Crystals of space group I4/mmm: formation energy, minimum optical phonon frequency, maximum zone-centre phonon frequency without LO shift and density

Values of formation energy, minimum optical phonon frequency, maximum zone-centre phonon frequency without LO shift and density are given for 10 crystals of space group I4/mmm. All were obtained from PBE calculations performed with VASP.

| crystal | formation energy (eV/atom) | min. optical phonon at Γ (cm⁻¹) | max. phonon at Γ, no LO shift (cm⁻¹) | density (g/cm³) |
|---|---|---|---|---|
| ScCu2 | −0.256 | 150.04 | 252 | 6.2 |
| CsV2P2 | −0.533 | 60.92 | 372 | 4.2 |
| Ca2SiO4 | −2.899 | 186.59 | 694 | 3.7 |
| ZnCu2 | −0.051 | 174.68 | 186 | 8.4 |
| CaPd2P2 | −0.857 | 70.92 | 430 | 6.2 |
| Hf3BC2 | −0.803 | 123.04 | 598 | 12.1 |
| PtBi2 | −0.112 | 32.02 | 92 | 13.2 |
| Ca4Sb2O | −1.633 | 56.07 | 325 | 3.8 |
| NaLi2F3 | −2.824 | −88.07 | 464 | 2.5 |
| Al3Mo | −0.257 | 192.05 | 368 | 4.8 |

Of the crystals listed, PtBi2 has the highest density (13.2 g/cm³) and NaLi2F3 the lowest (2.5 g/cm³). A higher density tends to accompany a higher formation energy, though not in every case. Although Hf3BC2 has a higher density than ScCu2 (12.1 g/cm³ and 6.2 g/cm³), its formation energy of −0.803 eV/atom is lower than the −0.256 eV/atom of ScCu2. Another exception concerns CaPd2P2 and CsV2P2. The density of CaPd2P2, 6.2 g/cm³, is higher than that of CsV2P2, 4.2 g/cm³, yet the formation energy of CaPd2P2, −0.857 eV/atom, is lower than that of CsV2P2, −0.533 eV/atom. As a rule, PBE slightly overestimates volumes and therefore slightly underestimates densities. In the table of phonon frequencies, negative values denote imaginary frequencies. An imaginary frequency indicates that the structure is not stable in this form.